### Table of minimum optical phonon frequency, lattice parameter a and Poisson's ratio for crystals of the Cu3Au type

Consider 10 crystals of the Cu3Au type. For each of them, minimum optical phonon frequency, lattice parameter a and Poisson's ratio were calculated with r2SCAN, using VASP 6.6.1, and the results are collected in the table.

```
crystal,min. optical phonon at Γ (cm⁻¹),a (Å),Poisson's ratio
GaFe3,201.57,3.6405,0.342
ScIr3,122.44,3.9267,0.298
TiAl3,272.09,3.9540,0.223
Ti3Sn,162.74,4.1583,0.323
ThPt3,91.66,4.2192,0.386
YAl3,178.83,4.2415,0.170
YGa3,76.78,4.2473,0.259
YIn3,90.56,4.6171,0.298
CaSn3,-32.31,4.7425,0.299
YPb3,64.08,4.8613,0.414
```

Minimum optical phonon frequency and lattice parameter a tend to move in opposite directions here, a higher minimum optical phonon frequency mostly coming with a smaller lattice parameter a. YAl3 runs against this trend. Its minimum optical phonon frequency is higher than that of ScIr3 (178.83 cm⁻¹ against 122.44 cm⁻¹), yet its lattice parameter a is larger (4.2415 Å against 3.9267 Å). Consider the series YAl3 178.83 cm⁻¹, YGa3 76.78 cm⁻¹, YIn3 90.56 cm⁻¹. One element moves down its group at each step, yet the minimum optical phonon frequency does not change in one direction throughout. Reading down the column, TiAl3 has the highest minimum optical phonon frequency, 272.09 cm⁻¹, and CaSn3 the lowest, −32.31 cm⁻¹. Look at the sign of each phonon frequency in the table. A negative sign indicates an imaginary frequency, and this means the structure is unstable in the present form.